We ran r2SCAN calculations in the unnamed code for 7 crystals of space group Imm2 that contain nitrogen. The table shows the resulting formation energy, density and volume per atom. Note the difference: the mean atomic mass is not computed. It is fixed by the formula.

| crystal | formation energy (eV/atom) | density (g/cm³) | volume per atom (Å³) | mean atomic mass (u) |
|---|---|---|---|---|
| YScAlN3 | -1.6415 | 4.839 | 11.60 | 34 |
| TiTaN2 | -1.4444 | 10.390 | 10.26 | 64 |
| Nb3VN4 | -1.2957 | 7.756 | 10.32 | 48 |
| Nb3CrN4 | -1.0427 | 7.862 | 10.21 | 48 |
| Ti2VMoN2 | -1.0410 | 6.304 | 11.88 | 45 |
| La2Sc2Ga2InN7 | -0.9125 | 6.504 | 13.13 | 51 |
| Hf3C3N8 | -0.1938 | 7.933 | 10.22 | 49 |

Nb3CrN4 has the smallest volume per atom of all entries. La2Sc2Ga2InN7 has the largest volume per atom. As a rule, a larger volume per atom comes with a lower density. There may be exceptions. The trend is not strict. For TiTaN2 the volume per atom is 10.26 Å³, for Nb3CrN4 it is 10.21 Å³. So TiTaN2 has the larger volume per atom. But the density of TiTaN2 (10.390 g/cm³) is higher than that of Nb3CrN4 (7.862 g/cm³). The mean atomic mass is 64 u for TiTaN2 and 48 u for Nb3CrN4. This explains why TiTaN2 is denser, even with more volume per atom. Density is mass per atom divided by volume per atom. Likewise, La2Sc2Ga2InN7 does not follow the trend when set against YScAlN3. Its volume per atom is larger (13.13 Å³ versus 11.60 Å³). But its density is higher (6.504 g/cm³ versus 4.839 g/cm³). La2Sc2Ga2InN7 has the larger volume per atom, but it is still the denser crystal. The reason is its heavier atoms. Their mean mass is 51 u, against 34 u for YScAlN3. Density is mean atomic mass over volume per atom. The volume per atom of TiTaN2 is 10.26 Å³. That of Hf3C3N8 is 10.22 Å³, almost the same. Still, their density values differ clearly: 10.390 g/cm³ and 7.933 g/cm³.